Results on band gap, density and volume per atom for crystals of space group R-3m that contain potassium

So far, 10 crystals of space group R-3m that contain potassium have been calculated with r2SCAN in VASP 6.6.1, and their band gap, density and volume per atom are listed in the table. Mean atomic masses were taken from the formulas, not from the calculations.

```json
[
  {"crystal": "KNaF2", "band gap (eV)": 6.99, "mean atomic mass (u)": 25, "density (g/cm³)": 2.75, "volume per atom (Å³)": 15.1},
  {"crystal": "K", "band gap (eV)": 0.00, "mean atomic mass (u)": 39, "density (g/cm³)": 0.81, "volume per atom (Å³)": 80.1},
  {"crystal": "RbKF2", "band gap (eV)": 6.64, "mean atomic mass (u)": 41, "density (g/cm³)": 3.29, "volume per atom (Å³)": 20.5},
  {"crystal": "K2BrF", "band gap (eV)": 4.73, "mean atomic mass (u)": 44, "density (g/cm³)": 2.79, "volume per atom (Å³)": 26.3},
  {"crystal": "KAgF2", "band gap (eV)": 2.17, "mean atomic mass (u)": 46, "density (g/cm³)": 4.64, "volume per atom (Å³)": 16.5},
  {"crystal": "KTaO3", "band gap (eV)": 0.56, "mean atomic mass (u)": 54, "density (g/cm³)": 7.02, "volume per atom (Å³)": 12.7},
  {"crystal": "KAgCl2", "band gap (eV)": 3.08, "mean atomic mass (u)": 54, "density (g/cm³)": 3.56, "volume per atom (Å³)": 25.4},
  {"crystal": "K2IF", "band gap (eV)": 3.63, "mean atomic mass (u)": 56, "density (g/cm³)": 3.13, "volume per atom (Å³)": 29.8},
  {"crystal": "K2ICl", "band gap (eV)": 4.38, "mean atomic mass (u)": 60, "density (g/cm³)": 2.67, "volume per atom (Å³)": 37.4},
  {"crystal": "K2IBr", "band gap (eV)": 4.44, "mean atomic mass (u)": 71, "density (g/cm³)": 2.95, "volume per atom (Å³)": 40.1}
]
```

At 6.99 eV, the band gap of KNaF2 is the largest in the set, while K comes lowest with 0.00 eV. Across these crystals, density does not follow band gap in any obvious way. With one element moving down its group, the band gap rises throughout: K2IF 3.63 eV, K2ICl 4.38 eV, K2IBr 4.44 eV. For the rest of the table the mean band gap is 2.49 eV, whereas the 5 crystals that contain fluorine average 4.83 eV.